For 10 crystals that contain molybdenum, the table gives the maximum zone-centre phonon frequency without LO shift and mean nearest-neighbour distance as PBEsol calculations in VASP yield them.

| crystal | structure | max. phonon at Γ, no LO shift (cm⁻¹) | mean nearest-neighbour distance (Å) |
|---|---|---|---|
| Ta2CdMo | Heusler | 194.13 | 2.826 |
| Al3Mo | Cu3Au type | 352.36 | 2.764 |
| NbMo2 | P4/mmm | 261.93 | 2.738 |
| Tl4MoS4 | P-43m | 378.51 | 2.660 |
| CsLiMoSe4 | F-43m | 359.67 | 2.629 |
| Al4RuMo | Cmmm | 368.34 | 2.624 |
| ZrMoSi2 | R-3m | 364.56 | 2.532 |
| NaLiZrMoO6 | R3 | 875.04 | 1.968 |
| MoSiC2 | P3m1 | 803.74 | 1.927 |
| W3MoO12 | Pmm2 | 1027.34 | 1.827 |

On the whole, the maximum zone-centre phonon frequency without LO shift falls as the mean nearest-neighbour distance rises: where the mean nearest-neighbour distance is larger, the maximum zone-centre phonon frequency without LO shift is mostly lower. Compare Tl4MoS4 with ZrMoSi2: the mean nearest-neighbour distance of Tl4MoS4, 2.660 Å, exceeds that of ZrMoSi2, 2.532 Å, yet the maximum zone-centre phonon frequency without LO shift of Tl4MoS4, 378.51 cm⁻¹, is higher than the 364.56 cm⁻¹ of ZrMoSi2.